## Crystals of three elements compared by maximum zone-centre phonon frequency without LO shift, Poisson's ratio and elastic constant C44

This table covers 9 crystals of three elements. For each, it gives the maximum zone-centre phonon frequency without LO shift, Poisson's ratio and elastic constant C44, calculated with MACE-MPA-0+D3(BJ) in MACE.

```
crystal          max. phonon at Γ, no LO shift (cm⁻¹)  Poisson's ratio  C44 (GPa)
CdSnO3 (R32)                                   618.34             0.35      48.61
YInO3 (R32)                                    570.75             0.33      57.69
B6Sb5N (P31m)                                  642.98             0.32      40.22
TiPtS4 (P3m1)                                  368.63             0.28      11.07
MoTeSe (R3m)                                   298.11             0.28      14.02
Sb4Te3S3 (R3m)                                 255.71             0.28      23.54
Al2TeSe (P-6m2)                                400.12             0.27      10.54
Hf3Se5S (P31m)                                 287.74             0.19      14.39
Sc2Te2Se (R3m)                                 247.35             0.19      12.97
```

The elastic constant C44 largely follows the Poisson's ratio. Crystals with a higher Poisson's ratio mostly show a higher elastic constant C44. TiPtS4 and Hf3Se5S go against this trend. The Poisson's ratio of TiPtS4 is higher (0.28 against 0.19). Yet its elastic constant C44 is lower: 11.07 GPa against 14.39 GPa. The elastic constant C44 ranges from 10.54 GPa for Al2TeSe to 57.69 GPa for YInO3.